**Calculated values: Fermi velocities of crystals that contain titanium**

Calculation setup: r2SCAN+SOC, code unnamed. The table gives Fermi velocities for 13 crystals that contain titanium. Structures were not relaxed at this level but taken from a PBEsol relaxation. Unlike the other columns, mean atomic mass follows from the formula and was not calculated.

| crystal | structure | mean Fermi velocity (×10⁵ m/s) | mean atomic mass (u) |
|---|---|---|---|
| TiW | Cmmm | 4.1 | 115.85 |
| TiRu2W | P4/mmm | 4.7 | 108.46 |
| TiMoN2 | P-3m1 | 3.8 | 42.96 |
| TiRu2Mo | P4/mmm | 4.7 | 86.49 |
| TiPt | Pmma | 3.7 | 121.47 |
| TiTaRu2 | P4/mmm | 3.5 | 107.74 |
| Ti2CuAg | P4mm | 3.9 | 66.79 |
| TiTaW2 | P2/m | 3.9 | 149.12 |
| TiNbRu2 | P4/mmm | 3.8 | 85.73 |
| TiAlRu2 | Heusler | 3.4 | 69.25 |
| TiGe | I-4m2 | 3.9 | 60.25 |
| HfTiCN | R3m | 7.0 | 63.09 |
| TiNbGe2 | Amm2 | 6.5 | 71.51 |

Of all entries, HfTiCN has the highest Fermi velocity, at 7.0 ×10⁵ m/s. TiAlRu2 has the lowest, at 3.4 ×10⁵ m/s. Knowing the Fermi velocity of a crystal here tells you little about its mean atomic mass.